The table lists the minimum optical phonon frequency and maximum zone-centre phonon frequency without LO shift of 14 crystals of space group C2/m that contain tellurium, calculated with PET-MAD-S 1.6 in UPET.

```json
[
  {"crystal": "Mg3Te2Se", "min. optical phonon at Γ (cm⁻¹)": 53, "max. phonon at Γ, no LO shift (cm⁻¹)": 301},
  {"crystal": "Cs2BiSbTe4", "min. optical phonon at Γ (cm⁻¹)": 31, "max. phonon at Γ, no LO shift (cm⁻¹)": 129},
  {"crystal": "Sn6Te2SeS3", "min. optical phonon at Γ (cm⁻¹)": -69, "max. phonon at Γ, no LO shift (cm⁻¹)": 172},
  {"crystal": "Ge6Te2SeS3", "min. optical phonon at Γ (cm⁻¹)": -144, "max. phonon at Γ, no LO shift (cm⁻¹)": 209},
  {"crystal": "Ga6SbPTe4", "min. optical phonon at Γ (cm⁻¹)": 29, "max. phonon at Γ, no LO shift (cm⁻¹)": 201},
  {"crystal": "Cu3SbTe4", "min. optical phonon at Γ (cm⁻¹)": 24, "max. phonon at Γ, no LO shift (cm⁻¹)": 214},
  {"crystal": "Pb4TeSe2S", "min. optical phonon at Γ (cm⁻¹)": 24, "max. phonon at Γ, no LO shift (cm⁻¹)": 169},
  {"crystal": "Pb8Te7Se", "min. optical phonon at Γ (cm⁻¹)": 22, "max. phonon at Γ, no LO shift (cm⁻¹)": 124},
  {"crystal": "Pb4Te2SeS", "min. optical phonon at Γ (cm⁻¹)": 33, "max. phonon at Γ, no LO shift (cm⁻¹)": 160},
  {"crystal": "Zn3Sn2Te5", "min. optical phonon at Γ (cm⁻¹)": -87, "max. phonon at Γ, no LO shift (cm⁻¹)": 151},
  {"crystal": "Cd5PbTe6", "min. optical phonon at Γ (cm⁻¹)": 19, "max. phonon at Γ, no LO shift (cm⁻¹)": 123},
  {"crystal": "CdPb5Te6", "min. optical phonon at Γ (cm⁻¹)": 26, "max. phonon at Γ, no LO shift (cm⁻¹)": 113},
  {"crystal": "Ge3Sn2Te5", "min. optical phonon at Γ (cm⁻¹)": -89, "max. phonon at Γ, no LO shift (cm⁻¹)": 124},
  {"crystal": "Pb6Te2SeS3", "min. optical phonon at Γ (cm⁻¹)": 24, "max. phonon at Γ, no LO shift (cm⁻¹)": 183}
]
```

- The highest and lowest values of the minimum optical phonon frequency are those of Mg3Te2Se (53 cm⁻¹) and Ge6Te2SeS3 (-144 cm⁻¹).
- Among the crystals listed, the minimum optical phonon frequency gives no clear indication of the maximum zone-centre phonon frequency without LO shift.
- Along Ge6Te2SeS3 -144 cm⁻¹, Sn6Te2SeS3 -69 cm⁻¹, Pb6Te2SeS3 24 cm⁻¹, one element descends its group, and each step raises the minimum optical phonon frequency.

A negative entry in the phonon table represents an imaginary frequency, and the structure in this form is therefore not stable.